**Substitution energy, distance to the site's neighbours and change in volume per atom for point defects in crystals that contain selenium**

The table lists the substitution energy, distance to the site's neighbours and change in volume per atom of 9 point defects in crystals that contain selenium, calculated with MACE-MPA-0 in MACE.

```
crystal     crystal structure                                                               defect  substitution energy (eV)  mean distance to neighbours (Å)  change in volume (%)
GaAgSe2                 I-42d                                           Pb-doped, cell of 32 atoms                      0.23                             2.95                  2.38
Ga2CuAgSe4                I-4                                           Pb-doped, cell of 32 atoms                      0.61                             2.92                  4.32
Cu3PSe4                 I-42m                                           Sn-doped, cell of 40 atoms                     -0.99                             2.59                  1.89
Cd2SeS                  P-4m2     P-doped, +3% biaxial strain in the (001) plane, cell of 32 atoms                      1.38                             2.50                  0.27
Li2ZnSnSe4                I-4                                           Fe-doped, cell of 32 atoms                      1.39                             2.42                 -0.57
CdCu2SnSe4              I-42m                                            V-doped, cell of 32 atoms                     -0.22                             2.40                 -1.68
MgZnSe2                  P3m1  P-doped, −0.8% biaxial strain in the (0001) plane, cell of 36 atoms                      1.51                             2.36                 -0.02
GaCuSe2                 I-42d                                            S-doped, cell of 32 atoms                     -0.13                             2.33                 -1.01
Sn2SeS3                  Imm2                                            N-doped, cell of 24 atoms                      2.49                             2.16                 -2.00
```

The distance to the site's neighbours mostly follows the change in volume per atom, being larger in crystals whose change in volume per atom is larger. Against this, Pb-doped Ga2CuAgSe4 has a larger change in volume per atom than Pb-doped GaAgSe2 (4.32 % against 2.38 %) but a smaller distance to the site's neighbours (2.92 Å against 2.95 Å). The distance to the site's neighbours is largest for Pb-doped GaAgSe2 and smallest for N-doped Sn2SeS3, at 2.95 Å and 2.16 Å. Each defect is neutral, and its energy is for exchange of atoms with the pure elements.